# Maximum atomic spin moments of crystals of four elements

To get a feel for how such data can be read, we start from a table of 10 crystals of four elements. Their maximum atomic spin moments were calculated with optB88-vdW in VASP 6.6.1. For these calculations we started from crystal structures that had been relaxed with PBE. One column needs no calculation at all: the mean atomic mass comes straight from the formula of each crystal.

```
crystal       structure  mean atomic mass (u)  max. spin moment of an atom (μB)
TaCo3Ir3Mo           Pm                   129                              0.46
NbCo3Ir3Mo           Pm                   118                              0.51
HfVAsP             Imm2                    84                              0.57
MnFe4Co2Pt       P4/mmm                    74                              2.69
Cs2MnFeS4          Imm2                    63                              2.22
Fe3Co4Ni2Si3      P-3m1                    50                              2.72
SrHfTi2O6           R32                    46                              0.65
La2AlFeO6          C2/m                    46                              3.95
LaYFe2O6         P4/mmm                    44                              2.41
V2MnAuO7             C2                    42                              3.48
```

If we sort the table by maximum atomic spin moment, La2AlFeO6 comes out on top with 3.95 μB, and TaCo3Ir3Mo sits at the bottom with 0.46 μB. As a rule of thumb for this table, a larger maximum atomic spin moment mostly comes with a lower mean atomic mass, even if not every pair of crystals follows it. The comparison of MnFe4Co2Pt with SrHfTi2O6 goes against the trend. Although MnFe4Co2Pt has the larger maximum atomic spin moment of the two, 2.69 μB rather than 0.65 μB, its mean atomic mass is higher: 74 u against 46 u. A second exception comes from Fe3Co4Ni2Si3 and LaYFe2O6. Of the two, Fe3Co4Ni2Si3 has the larger maximum atomic spin moment, 2.72 μB against 2.41 μB, yet its mean atomic mass of 50 u is higher than the 44 u of LaYFe2O6. Averaged over the 5 crystals that contain iron, the maximum atomic spin moment is 2.80 μB. For all the other crystals, the average is 1.13 μB.